## Computed density and mean nearest-neighbour distance of crystals of space group C2 that contain sulfur

For 9 crystals of space group C2 that contain sulfur, density and mean nearest-neighbour distance were computed with PET-MAD-S 1.6, using UPET, and are collected below. Mean atomic mass comes from the chemical formula, not from the calculations.

\begin{tabular}{lrrr}
\hline
crystal & density (g/cm³) & mean nearest-neighbour distance (Å) & mean atomic mass (u) \\
\hline
Sc2Cu2SeS3 & 3.77 & 2.36 & 49 \\
Si4Se7S & 3.76 & 2.25 & 58 \\
Ga2Ag2SeS3 & 4.94 & 2.37 & 66 \\
In2Cu2SeS3 & 5.02 & 2.36 & 66 \\
Sn2SeS3 & 3.93 & 2.43 & 69 \\
In2Ag2SeS3 & 5.08 & 2.51 & 78 \\
In2Ag2TeS3 & 5.22 & 2.54 & 84 \\
In2Ag2Se3S & 5.53 & 2.54 & 89 \\
In2Au2SeS3 & 6.60 & 2.41 & 100 \\
\hline
\end{tabular}

For In2Cu2SeS3 2.36 Å, In2Ag2SeS3 2.51 Å, In2Au2SeS3 2.41 Å, where only one element changes down a group, the mean nearest-neighbour distance goes up at some steps and down at others. As a rule, though with exceptions, the mean nearest-neighbour distance is larger in crystals whose mean atomic mass is higher. An exception is In2Au2SeS3 against In2Ag2SeS3. Its mean atomic mass is higher (100 u against 78 u), yet its mean nearest-neighbour distance is smaller (2.41 Å against 2.51 Å).